Crystals of space group P4_2/mnm that contain oxygen: computed maximum atomic spin moments

r2SCAN calculations with VASP 6.6.1 were performed for 12 crystals of space group P4_2/mnm that contain oxygen, and the resulting maximum atomic spin moments are given in the table. The geometries used here were obtained from an earlier relaxation with PBE+U. The mean atomic mass is not a calculated result but follows directly from the chemical formula.

```
crystal      max. spin moment of an atom (μB)  mean atomic mass (u)
Na2LiCoO3                                 1.8                  22.8
Li2FeCuO3                                 3.5                  25.9
VCr2O6                                    2.5                  27.9
Mn2SbO6                                   3.4                  36.4
Nb2CrO6                                   3.1                  37.1
K2Zn4Fe2O7                                3.5                  37.6
Co2TeO6                                   3.0                  37.9
VRh2O6                                    0.8                  39.2
Cr2OsO6                                   2.7                  43.4
Ni2ReO6                                   1.4                  44.4
Cs2Mn6O7                                  4.5                  47.2
Cs2Rb4Co2O5                               2.5                  62.0
```

The largest maximum atomic spin moment is found for Cs2Mn6O7 (4.5 μB), the smallest for VRh2O6 (0.8 μB). The mean atomic masses are not ordered in any evident manner by the maximum atomic spin moments.